A table of mean nearest-neighbour distance, elastic constant C44 and Debye temperature for elemental crystals

Here we have 9 elemental crystals. For each one the table gives the mean nearest-neighbour distance, elastic constant C44 and Debye temperature. These are calculated values, from LDA runs in Quantum ESPRESSO.

```
crystal      mean nearest-neighbour distance (Å)  C44 (GPa)  elastic Debye temperature (K)
Ru (fcc)                                  2.6485        284                          575.3
Rh (fcc)                                  2.6578        223                          528.3
Ni (fcc)                                  2.4224        160                          533.9
Cr (bcc)                                  2.4163        106                          626.0
Te (P3_121)                               2.9236         53                          209.6
Se (P3_221)                               2.4455         48                          244.9
Se (P3_121)                               2.4450         48                          243.8
Pb (fcc)                                  3.4455         21                          114.1
Mg (hcp)                                  3.1231         20                          398.3
```

There is a trend here. As the Debye temperature goes up, the elastic constant C44 tends to go up too. Expect some exceptions. Not every pair follows the trend. For Mg the Debye temperature is 398.3 K and the elastic constant C44 is 20 GPa. For Te they are 209.6 K and 53 GPa. So Mg has the higher Debye temperature, but its elastic constant C44 is lower. For Ru the elastic constant C44 is 284 GPa. No crystal in the table goes above that. For Mg it is 20 GPa, and none goes below.